# Band gaps across crystals of space group R3m that contain oxygen

This table covers 10 crystals of space group R3m that contain oxygen. Its columns give the band gaps, computed with B3LYP using VASP 6.6.1. All structures had already been relaxed with PBEsol. The values here were calculated on those structures. The mean atomic mass is given by the composition. The calculations do not produce it.

```
crystal    mean atomic mass (u)  band gap (eV)
SrHfO3                     62.8           5.74
ZrGe2SnO6                  45.1           4.02
InGaZnO4                   44.8           3.28
ZnAlInO4                   38.7           3.96
SrTiO3                     36.7           3.72
AlGaO3                     28.9           4.78
CaTiO3                     27.2           4.14
CuCNO                      26.4           3.59
Mg3AlGaO6                  24.1           5.18
MgTiO3                     24.0           4.15
```

Does the band gap follow the mean atomic mass? In this table, not in any clear way. Now follow one group down the periodic table: MgTiO3 4.15 eV, CaTiO3 4.14 eV, SrTiO3 3.72 eV. Only one element changes. The band gap falls at each step.